The following table collects defect formation energy, outward shift of the neighbours and maximum shift of a host atom for 10 point defects in crystals that contain oxygen. These are calculated values, obtained with MACE-MPA-0 using MACE 0.3.16.

```json
[
  {"crystal": "AlInO3", "crystal structure": "C2/m", "defect": "O vacancy (site 1 of 3), cell of 29 atoms", "defect formation energy (eV)": 5.29, "mean outward shift of neighbours (Å)": 0.157, "max. shift of a host atom (Å)": 0.63},
  {"crystal": "ZrHf3O8", "crystal structure": "Amm2", "defect": "Hf vacancy (site 2 of 2), cell of 23 atoms", "defect formation energy (eV)": 16.28, "mean outward shift of neighbours (Å)": 0.324, "max. shift of a host atom (Å)": 0.37},
  {"crystal": "MgGa4CdO8", "crystal structure": "F-43m", "defect": "O vacancy (next to 1 Cd and 3 Ga), cell of 27 atoms", "defect formation energy (eV)": 4.25, "mean outward shift of neighbours (Å)": -0.111, "max. shift of a host atom (Å)": 0.64},
  {"crystal": "SnSiO4", "crystal structure": "Cmmm", "defect": "O vacancy (4-fold site), cell of 23 atoms", "defect formation energy (eV)": 3.63, "mean outward shift of neighbours (Å)": -0.240, "max. shift of a host atom (Å)": 0.88},
  {"crystal": "Ca3InO", "crystal structure": "Pm-3m", "defect": "In vacancy, cell of 34 atoms", "defect formation energy (eV)": 1.87, "mean outward shift of neighbours (Å)": 0.066, "max. shift of a host atom (Å)": 0.08},
  {"crystal": "Ba2ScTaO6", "crystal structure": "P4/mmm", "defect": "O vacancy (next to 2 Sc), cell of 29 atoms", "defect formation energy (eV)": 5.38, "mean outward shift of neighbours (Å)": 0.135, "max. shift of a host atom (Å)": 0.20},
  {"crystal": "Mg2ZnO3", "crystal structure": "P-3m1", "defect": "Mg-on-Zn antisite, +1.2% biaxial strain in the (0001) plane, cell of 24 atoms", "defect formation energy (eV)": -2.87, "mean outward shift of neighbours (Å)": -0.027, "max. shift of a host atom (Å)": 0.03},
  {"crystal": "InAuO2", "crystal structure": "R-3m", "defect": "O vacancy, cell of 27 atoms", "defect formation energy (eV)": 2.90, "mean outward shift of neighbours (Å)": -0.282, "max. shift of a host atom (Å)": 1.00},
  {"crystal": "CaIrO3", "crystal structure": "Cmcm", "defect": "O vacancy (5-fold site), cell of 29 atoms", "defect formation energy (eV)": 3.48, "mean outward shift of neighbours (Å)": -0.127, "max. shift of a host atom (Å)": 0.14},
  {"crystal": "ZrSi3O8", "crystal structure": "Cmmm", "defect": "O vacancy (next to 3 Si), cell of 23 atoms", "defect formation energy (eV)": 5.72, "mean outward shift of neighbours (Å)": 0.223, "max. shift of a host atom (Å)": 0.28}
]
```

Of all the crystals listed, the Hf vacancy in ZrHf3O8 has the largest outward shift of the neighbours, at 0.324 Å. The smallest outward shift of the neighbours belongs to the O vacancy in InAuO2, at −0.282 Å. Crystals with a larger outward shift of the neighbours tend to have a higher defect formation energy as well. We should not read too much into this tendency. For the In vacancy in Ca3InO the outward shift of the neighbours is 0.066 Å and for the O vacancy in SnSiO4 it is −0.240 Å, so the In vacancy in Ca3InO has the larger outward shift of the neighbours. Its defect formation energy, however, is lower, at 1.87 eV against 3.63 eV. The defect energies are for neutral defects, with atoms taken from or returned to the pure elements.